In the table, calculated values of the change in volume per atom and distance to the site's neighbours are given for 17 point defects in crystals that contain arsenic. The calculations were performed with GPAW 26.7.0 at the PBE level.

| crystal | crystal structure | defect | change in volume (%) | mean distance to neighbours (Å) |
|---|---|---|---|---|
| In4Sb3As | P-43m | Se-doped, cell of 32 atoms | 1.073 | 2.8493 |
| PdAs2 | Pa-3 | Sb-doped, cell of 24 atoms | 1.635 | 2.6190 |
| Al2AsP | Pm | 16.7% C | -4.458 | 2.0246 |
| AlGa2As3 | Imm2 | Te-doped, cell of 30 atoms | 2.892 | 2.7354 |
| GaAs | wurtzite | Zn-doped, cell of 48 atoms | -0.251 | 2.4655 |
| In3AsP2 | P3m1 | 12.5% Se | 2.666 | 2.7729 |
| FeAs2 | Pnnm | 25% P | -4.157 | 2.3171 |
| GaInAs2 | R3m | Si-doped, +0.8% biaxial strain in the (0001) plane, cell of 28 atoms | -0.083 | 2.4721 |
| Ta2AsP | Imm2 | 20% Se | 1.035 | 2.6195 |
| AlInAsP | P3m1 | C-doped, cell of 36 atoms | -3.323 | 2.1553 |
| Al4AsN3 | P-43m | Si-doped, cell of 32 atoms | 1.509 | 2.5330 |
| InAs | zinc blende | 12.5% Mg | -1.156 | 2.6097 |
| KMgAs | Pmmn | Li-doped, −3% biaxial strain in the (100) plane, cell of 24 atoms | -0.133 | 2.7381 |
| GaIn2As3 | P3m1 | Cd-doped, cell of 24 atoms | -0.386 | 2.6389 |
| GaInSbAs | R3m | 25% Se | 2.317 | 2.7568 |
| PtAs | NiAs type | 25% Ge | -0.953 | 2.6266 |
| AlGa7As8 | Cm | 12.5% Ge | 0.421 | 2.4757 |

The change in volume per atom and the distance to the site's neighbours are found to rise together in most cases. Not every pair fits. For Sb-doped PdAs2 the change in volume per atom is 1.635 % and the distance to the site's neighbours is 2.6190 Å. For Li-doped KMgAs they are -0.133 % and 2.7381 Å. The distance to the site's neighbours of Sb-doped PdAs2 is smaller, although its change in volume per atom is larger. The change in volume per atom ranges from -4.458 % for Al2AsP with 16.7% C to 2.892 % for Te-doped AlGa2As3.